The table lists the band gap and density of 8 crystals of space group I-4, calculated with PBE in the unnamed code. The mean atomic mass comes from the formula, not from the calculations. Band gaps calculated with PBE are usually smaller than measured ones.

```
crystal	mean atomic mass (u)	band gap (eV)	density (g/cm³)
Ga6H	59.91	0.00	5.9
Ge4N3	47.51	0.00	4.8
ZnRu2Te4	111.13	0.00	6.4
Ag2HgSiSe4	95.04	0.26	5.9
ZnCu2GeS4	49.17	0.47	4.3
MgAlPS4	30.07	0.75	2.2
CdGa2Se4	81.11	1.34	5.0
MgIn2O4	45.42	1.38	4.5
```

The density ranges from 2.2 g/cm³ for MgAlPS4 to 6.4 g/cm³ for ZnRu2Te4. Where the density is higher, the mean atomic mass is mostly higher too. An exception is Ga6H: its density is higher than that of CdGa2Se4 (5.9 g/cm³ against 5.0 g/cm³), yet its mean atomic mass is lower (59.91 u against 81.11 u). CdGa2Se4 is less dense than Ga6H despite its heavier atoms, because they take up more room: 27.0 Å³ per atom against 16.9 Å³. As density is mean atomic mass over volume per atom, this accounts for the difference.